Computed mean nearest-neighbour distance, work function and surface energy for films with (100) faces

For 6 films with (100) faces, the table gives the mean nearest-neighbour distance, work function and surface energy, all calculated in VASP 6.6.1 at the r2SCAN level.

```
crystal	crystal structure	film	mean nearest-neighbour distance (Å)	work function (eV)	surface energy (J/m²)
NbP2(100)	C2/m	15.4 Å	2.420	3.7	2.302
LaCo2B2(100)	I4/mmm	7.1 Å	2.122	3.9	2.349
Al5Ag(100)	C2/m	14.0 Å	2.815	4.1	0.931
LaAgSb2(100)	P4/nmm	6.6 Å	2.968	4.2	0.987
ZrSiS(100)	P4/nmm	8.8 Å	2.567	4.6	1.760
FeS2(100)	Pnnm	4.4 Å	2.119	4.8	2.058
```

There is a general tendency here: the surface energy is mostly lower where the mean nearest-neighbour distance is larger. NbP2(100) and FeS2(100) go against the trend. With 2.420 Å against 2.119 Å, NbP2(100) has the larger mean nearest-neighbour distance, yet its surface energy of 2.302 J/m² is higher than the 2.058 J/m² of FeS2(100). The mean nearest-neighbour distance ranges from 2.119 Å for FeS2(100) up to 2.968 Å for LaAgSb2(100).